**Distance to the site's neighbours and gap between filled and empty levels of point defects in crystals that contain oxygen**

Calculations with r2SCAN in the unnamed plane-wave code were carried out for 13 point defects in crystals that contain oxygen, and the resulting distance to the site's neighbours and gap between filled and empty levels are tabulated below.

| crystal | crystal structure | defect | mean distance to neighbours (Å) | gap between filled and empty levels (eV) |
|---|---|---|---|---|
| BaTiO3 | P4mm | Y-doped, cell of 40 atoms | 2.7711 | 0.0 |
| Sc2O3 | R-3c | As-doped, cell of 40 atoms | 2.4836 | 1.0 |
| MgGeO3 | R-3 | Au-doped, cell of 40 atoms | 2.2748 | 0.0 |
| Mg2ZnO3 | P-3m1 | In-doped, cell of 24 atoms | 2.2107 | 0.0 |
| MgO | rock salt | Pd-doped, cell of 54 atoms | 2.2077 | 1.8 |
| LiNbO3 | R3c | B-doped, cell of 40 atoms | 2.1581 | 0.0 |
| CaSb2O6 | P-31m | 16.7% N | 2.0735 | 1.8 |
| La2Ti2O7 | Cmc2_1 | Sc-doped, cell of 44 atoms | 2.0491 | 0.0 |
| NiMoO4 | P2/c | Fe-doped, cell of 24 atoms | 2.0447 | 0.0 |
| ZrO2 | P4_2/nmc | Au-doped, cell of 48 atoms | 2.0046 | 0.9 |
| SnSiO4 | Cmmm | 12.5% Ga | 1.9825 | 0.0 |
| CaWO4 | I4_1/a | Ta-doped, cell of 24 atoms | 1.8676 | 0.0 |
| Ni2SiO4 | spinel | As-doped, cell of 56 atoms | 1.8342 | 0.7 |

Among the crystals listed, the distance to the site's neighbours is largest for Y-doped BaTiO3 at 2.7711 Å and smallest for As-doped Ni2SiO4 at 1.8342 Å. No clear relation between the gap between filled and empty levels and the distance to the site's neighbours is seen in this table.